Results for films that contain phosphorus: surface energy and mean nearest-neighbour distance

This table collects 11 films that contain phosphorus. Their surface energy and mean nearest-neighbour distance were calculated with UPET 0.3.1 at the PET-OMAD-S level.

| crystal | crystal structure | film | surface energy (J/m²) | mean nearest-neighbour distance (Å) |
|---|---|---|---|---|
| Mg2PBr(11-20) | R3m | 8.5 Å | 0.349 | 2.467 |
| AlIn2P3(010) | Imm2 | 18.2 Å | 0.728 | 2.425 |
| Na3PSe4(100) | P-42_1c | 14.7 Å | 0.265 | 2.489 |
| YPbPSe(110) | P4/mmm | 8.9 Å | 0.435 | 2.822 |
| AlGaInSb2P(110) | C222_1 | 17.2 Å | 0.622 | 2.556 |
| YPbPS(110) | P4/mmm | 8.6 Å | 0.509 | 2.800 |
| Ga2AsP(11-20) | P3m1 | 7.9 Å | 0.667 | 2.352 |
| CaZn2P2(10-11) | P-3m1 | 6.1 Å | 1.055 | 2.409 |
| In3As2P(010) | Imm2 | 6.3 Å | 0.571 | 2.580 |
| GaIn2AsP2(010) | Imm2 | 4.2 Å | 0.571 | 2.430 |
| Al3Ga2AsP4(11-20) | R3m | 7.8 Å | 0.900 | 2.342 |

Among the crystals in the table, CaZn2P2(10-11) has the highest surface energy at 1.055 J/m², and Na3PSe4(100) has the lowest at 0.265 J/m². Crystals with a larger mean nearest-neighbour distance tend to have a lower surface energy, though not in every case. An example that goes the other way: the mean nearest-neighbour distance of YPbPS(110) (2.800 Å) is larger than that of Na3PSe4(100) (2.489 Å), and still YPbPS(110) has a higher surface energy, 0.509 J/m² compared with 0.265 J/m². AlIn2P3(010) and CaZn2P2(10-11) have nearly the same mean nearest-neighbour distance (2.425 Å and 2.409 Å), but their surface energies clearly differ: 0.728 J/m² against 1.055 J/m².